For 17 crystals that contain barium, the elastic constant C33 and transverse speed of sound were calculated with SevenNet-0, using SevenNet 0.13.0, and are given in the following table. Mean atomic masses are included for reference. They are fixed by the formula and are not calculated quantities.

```
crystal         structure  mean atomic mass (u)  C33 (GPa)  transverse speed of sound (km/s)
BaTiTe3          P6_3/mmc                   114       33.6                              0.75
BaFe2AsP             I4mm                    71       75.8                              2.27
BaTaSbO6             P312                    60       84.4                              2.40
BaAlGaH2O3          P-62c                    36      101.4                              2.68
Ba2LiAlO4          P4/mmm                    47      102.8                              2.62
Ba3CaMg2B3O9F3         R3                    35      126.6                              2.45
BaTiO2                R3m                    54      153.1                              1.79
Ba2NbO4            I4/mmm                    62      155.0                              2.55
BaSbO3                R-3                    61      191.2                              2.76
Ba3Sc2HfO9          P-3m1                    55      195.6                              3.18
BaSrRu2O6          P4/mmm                    52      199.6                              2.79
BaSrPb2O6          P4/mmm                    74      213.7                              2.36
Ba2RuSnO6          P4/mmm                    59      231.2                              3.15
BaSr2Nb3O9          P-3m1                    49      242.6                              3.46
Ba3Zr2NbO9         P4/mmm                    55      283.2                              3.62
Ba3Ti2SnO9          P-3m1                    51      285.6                              3.87
Ba2Nb3PbO9         P4/mmm                    60      288.1                              3.03
```

Crystals with a higher transverse speed of sound tend to have a higher elastic constant C33 as well. A counterexample is provided by BaAlGaH2O3 and BaSrPb2O6. The transverse speed of sound is 2.68 km/s for BaAlGaH2O3 and 2.36 km/s for BaSrPb2O6, so that of BaAlGaH2O3 is higher. The elastic constant C33 is 101.4 GPa for BaAlGaH2O3 and 213.7 GPa for BaSrPb2O6, so that of BaAlGaH2O3 is lower. Likewise, BaTaSbO6 has a higher transverse speed of sound than BaTiO2, at 2.40 km/s compared with 1.79 km/s, but the elastic constant C33 of BaTaSbO6 (84.4 GPa) is lower than that of BaTiO2 (153.1 GPa). Of the crystals listed, 4 contain niobium. Their mean elastic constant C33 is 242.2 GPa, while that of the others is 153.4 GPa. Although the transverse speed of sound of BaTaSbO6 (2.40 km/s) is close to that of BaSrPb2O6 (2.36 km/s), their elastic constant C33 differs markedly: 84.4 GPa against 213.7 GPa. With respect to the elastic constant C33, the extremes are Ba2Nb3PbO9 at 288.1 GPa and BaTiTe3 at 33.6 GPa.